## Volume per atom and shear modulus of crystals of three elements

The following table collects volume per atom and shear modulus for 10 crystals of three elements. These are calculated values, obtained with PBE+D3(BJ) using SIESTA.

```
crystal    structure  volume per atom (Å³)  shear modulus (GPa)
Cd2TeSe          R3m                 31.16                   12
Mg3Ag2Te4      P-43m                 30.85                    9
Mg2PCl           R3m                 24.96                   11
Ga2AsP         P-4m2                 21.87                   46
Mg6SiGe2        Immm                 21.18                   50
MgGeO2        P2_1/m                 13.70                   27
MgGeN2           R3m                 12.27                   60
Li2SnF6        P-31m                 10.94                   39
MgSiN2           R3m                 10.92                   74
Mg3GeO4         Cmmm                 10.64                   89
```

The shear modulus of Mg3GeO4, 89 GPa, is the highest in the table, while that of Mg3Ag2Te4, 9 GPa, is the lowest. The shear modulus and the volume per atom tend to move in opposite directions: where the shear modulus is higher, the volume per atom is mostly smaller. The tendency is not without exceptions. Compare Ga2AsP with MgGeO2: the shear modulus of Ga2AsP, 46 GPa, is higher than the 27 GPa of MgGeO2, and yet the volume per atom of Ga2AsP, 21.87 Å³, is larger than that of MgGeO2, 13.70 Å³.